Calculated formation energy, band gap on the k-point mesh, maximum atomic spin moment and volume per atom of crystals that contain oxygen

Scope: 8 crystals that contain oxygen. Quantities: formation energy, band gap on the k-point mesh, maximum atomic spin moment and volume per atom. Method: PBE+U, run in VASP. A gap below 0.1 eV counts as zero.

| crystal | structure | formation energy (eV/atom) | gap on the k-point mesh (eV) | max. spin moment of an atom (μB) | volume per atom (Å³) |
|---|---|---|---|---|---|
| V2CrCuO8 | C2/m | -1.97 | 0.0 | 2.8 | 12.38 |
| CoCu5O4 | Aea2 | -0.68 | 0.0 | 2.6 | 12.49 |
| LuCoGe2O7 | Cmme | -2.36 | 0.8 | 2.0 | 11.07 |
| V3SiO8 | I222 | -2.48 | 1.0 | 1.2 | 9.45 |
| CsMnGeO4 | Pna2_1 | -2.03 | 1.1 | 3.9 | 17.73 |
| LiVFeO4 | Cmcm | -2.22 | 2.6 | 3.7 | 11.52 |
| Ca3InCoO6 | R-3c | -2.58 | 2.6 | 0.0 | 12.15 |
| Fe3PO4F3 | R3 | -2.27 | 3.4 | 3.8 | 17.49 |

Sorting by maximum atomic spin moment shows a tendency: a larger maximum atomic spin moment is usually paired with a larger volume per atom. Compare LuCoGe2O7 and Ca3InCoO6. The maximum atomic spin moment is 2.0 μB for LuCoGe2O7 and 0.0 μB for Ca3InCoO6, and the volume per atom is 11.07 Å³ for LuCoGe2O7 and 12.15 Å³ for Ca3InCoO6. The crystal with the larger maximum atomic spin moment thus has the smaller volume per atom, against the tendency. The 3 crystals that contain cobalt have a mean maximum atomic spin moment of 1.5 μB. The others average 3.1 μB. The maximum atomic spin moment ranges from 0.0 μB for Ca3InCoO6 to 3.9 μB for CsMnGeO4.

Some of these crystals exist only on paper, and calculations of this kind do not show which ones can be made.